Calculated minimum optical phonon frequency, transverse speed of sound and longitudinal speed of sound for crystals of space group Pnma

What follows is a table of minimum optical phonon frequency, transverse speed of sound and longitudinal speed of sound for 17 crystals of space group Pnma, computed with PET-OMAD-S in UPET. The mean atomic mass column did not need any calculation, since it comes straight from the chemical formula.

```
crystal,min. optical phonon at Γ (cm⁻¹),mean atomic mass (u),transverse speed of sound (km/s),longitudinal speed of sound (km/s)
Sr2Sn,49,98.0,1.834,3.2
Sc2PbTe4,22,115.4,1.805,3.3
K2S3,36,34.9,1.936,3.6
LaGe,69,105.8,1.988,3.8
Sr2Si,65,67.8,2.463,4.0
LuPtSi,71,132.7,2.081,4.1
TaPtSi,72,134.7,2.151,4.5
SrH2,78,29.9,2.665,4.5
Mg2Ge,52,40.4,2.522,4.9
Ta2P3,43,91.0,2.787,5.2
ZrPtSi,83,104.8,2.933,5.3
HfFeSi,102,87.5,2.925,5.4
MgAgN,65,48.7,2.762,5.4
TiPtSi,79,90.3,2.947,5.4
NbPdSi,106,75.8,3.071,5.9
TiPdSi,109,60.8,3.466,6.3
MoP,176,63.5,3.985,7.0
```

There is a tendency for a higher transverse speed of sound to go with a higher longitudinal speed of sound. It is a tendency, not a strict rule. Compare ZrPtSi with MgAgN: the transverse speed of sound is 2.933 km/s for ZrPtSi and 2.762 km/s for MgAgN, so ZrPtSi has the higher transverse speed of sound. Even so, its longitudinal speed of sound of 5.3 km/s is lower than the 5.4 km/s of MgAgN.

If you separate out the 3 crystals that contain strontium, their mean longitudinal speed of sound is 3.9 km/s, compared with 5.0 km/s for the rest. MoP has the highest longitudinal speed of sound in the table, at 7.0 km/s. The lowest longitudinal speed of sound belongs to Sr2Sn, at 3.2 km/s.